**Crystals that contain cobalt: density of states near the Fermi level, maximum atomic spin moment and degree of spin polarisation near the Fermi level**

For 16 crystals that contain cobalt, the density of states near the Fermi level, maximum atomic spin moment and degree of spin polarisation near the Fermi level were calculated with r2SCAN+rVV10, using the unnamed plane-wave code, and the results are collected in the table. Before these calculations, the crystal structures had been relaxed with PBE.

```
crystal      structure  DOS within 0.2 eV of the Fermi level (states/eV per atom)  max. spin moment of an atom (μB)  degree of spin polarisation (%)
ScTaCo2         P4/mmm                                                        0.5                               1.4                            76.25
Fe3Co2Ni         P-3m1                                                        1.1                               3.1                            74.37
FeCoNi            P3m1                                                        0.9                               2.9                            71.59
Fe3CoNiPd         Amm2                                                        0.9                               3.1                            68.34
Co9Ag             Amm2                                                        0.7                               2.0                            66.03
MnCo2Ni           Pmm2                                                        0.8                               3.4                            63.60
Fe4Co3Ni        P4/mmm                                                        0.7                               3.1                            63.51
Co2PdPt           Pmmm                                                        0.8                               2.2                            61.78
Fe4Co3Pt        P4/mmm                                                        0.7                               3.2                            59.49
CoRh           WC type                                                        0.8                               2.2                            51.11
Co3PtSi2Ge2       Amm2                                                        0.3                               0.9                            51.07
Co3RuSi4            R3                                                        0.4                               0.5                            50.18
Al2CoRh         P4/mmm                                                        0.3                               0.6                            48.47
CoCuAuPt          Pmm2                                                        0.4                               2.2                            42.67
InCoAgSb        Pmn2_1                                                        0.4                               1.1                             2.75
Co2CuGe2          Pmma                                                        0.4                               0.8                             0.61
```

The maximum atomic spin moment spans from 0.5 μB for Co3RuSi4 to 3.4 μB for MnCo2Ni. In most pairs of crystals, the one with the higher density of states near the Fermi level also has the larger maximum atomic spin moment. FeCoNi and Fe4Co3Pt go against this tendency: FeCoNi has the higher density of states near the Fermi level (0.9 states/eV per atom against 0.7 states/eV per atom), yet its maximum atomic spin moment is smaller, 2.9 μB against 3.2 μB. For the 5 crystals that contain nickel, the maximum atomic spin moment averages 3.1 μB. The others average 1.6 μB.